Change in volume per atom, substitution energy and distance to the site's neighbours of lead-doped crystals

Using UPET and PET-OMat-S, we calculated the change in volume per atom, substitution energy and distance to the site's neighbours of 13 lead-doped crystals, and the table that follows lists them for each crystal.

| crystal | crystal structure | defect | change in volume (%) | substitution energy (eV) | mean distance to neighbours (Å) |
|---|---|---|---|---|---|
| CdPt3 | Cu3Au type | Pb-doped, cell of 32 atoms | 0.81 | 0.44 | 2.89 |
| InSb | zinc blende | Pb-doped, cell of 32 atoms | 1.31 | 0.65 | 2.99 |
| Ti5Sn3 | P6_3/mcm | Pb-doped, cell of 32 atoms | 0.48 | 0.91 | 2.97 |
| GaInAs2 | P-4m2 | Pb-doped, cell of 32 atoms | 2.41 | 1.09 | 2.78 |
| Ga2InBP4 | P3m1 | Pb-doped, cell of 32 atoms | 0.76 | 1.18 | 2.59 |
| Ba3In2O5F2 | I4/mmm | Pb-doped, cell of 24 atoms | 3.12 | 2.03 | 2.22 |
| Al2GaInN4 | P-42m | Pb-doped, cell of 32 atoms | 0.94 | 2.29 | 2.18 |
| Sr2HfSnO6 | I4/m | Pb-doped, cell of 40 atoms | 1.29 | 2.87 | 2.16 |
| LiTaO3 | R3c | Pb-doped, cell of 40 atoms | 5.84 | 3.96 | 2.52 |
| Al5InN6 | Cm | Pb-doped, cell of 24 atoms | 5.51 | 5.57 | 2.28 |
| ScAl5N6 | R3 | Pb-doped, cell of 48 atoms | 1.09 | 5.83 | 2.18 |
| ScAlMgO4 | R3m | Pb-doped, cell of 28 atoms | 6.22 | 7.23 | 2.19 |
| Hf2Ta3NbC6 | P2/m | Pb-doped, cell of 24 atoms | 3.35 | 7.59 | 2.39 |

There is a general tendency in the table for the substitution energy to decrease as the distance to the site's neighbours increases. You can see an exception in Pb-doped Hf2Ta3NbC6 and Pb-doped Sr2HfSnO6: Pb-doped Hf2Ta3NbC6 has the larger distance to the site's neighbours of the two, 2.39 Å compared with 2.16 Å, and still its substitution energy (7.59 eV) is higher than that of Pb-doped Sr2HfSnO6 (2.87 eV). With distances to the site's neighbours of 2.16 Å and 2.19 Å, Pb-doped Sr2HfSnO6 and Pb-doped ScAlMgO4 are practically alike in this respect, but their substitution energies of 2.87 eV and 7.23 eV are clearly apart. The defect energies are for neutral defects, with atoms exchanged with the pure elements.